Listed here are 13 crystals that contain sulfur with their band gaps. These are calculated values, obtained with r2SCAN+D3(BJ) in GPAW 26.7.0, not measurements. All structures were first relaxed with r2SCAN. Only then were the listed properties calculated, with a different method. The mean atomic mass is not a result of the calculations. It follows directly from the chemical formula.

| crystal | structure | band gap (eV) | mean atomic mass (u) |
|---|---|---|---|
| Zn3HgS4 | Pm | 1.611 | 66 |
| Na2S3 | Cmc2_1 | 1.475 | 28 |
| ZnCu2PbS4 | I-42m | 0.000 | 66 |
| Zn2CdSeS2 | P3m1 | 1.685 | 64 |
| CsCuS2 | Cmcm | 1.149 | 65 |
| Cd4Te2SeS | P3m1 | 0.577 | 102 |
| Na6ZnSe2S2 | Cmc2_1 | 2.446 | 39 |
| Na2SrGeS4 | I-42m | 2.930 | 42 |
| MgCu2SiSe2S2 | Fmm2 | 1.667 | 50 |
| K6ZnS4 | P6_3mc | 2.393 | 39 |
| Li2MgSnS4 | Pc | 3.061 | 36 |
| ZnCdHgS3 | P3m1 | 0.939 | 79 |
| CuInS2 | P-4m2 | 0.318 | 61 |

Of the crystals listed, Li2MgSnS4 has the largest band gap, at 3.061 eV, and ZnCu2PbS4 has the smallest band gap, at 0.000 eV. As a rule, crystals with a larger band gap have a lower mean atomic mass, though the tendency is not strict. One exception is Na2SrGeS4. Its band gap is larger than that of Na2S3 (2.930 eV against 1.475 eV), yet its mean atomic mass is higher (42 u against 28 u). Averaged over the 4 crystals that contain copper, the band gap is 0.783 eV, compared with 1.902 eV for the rest.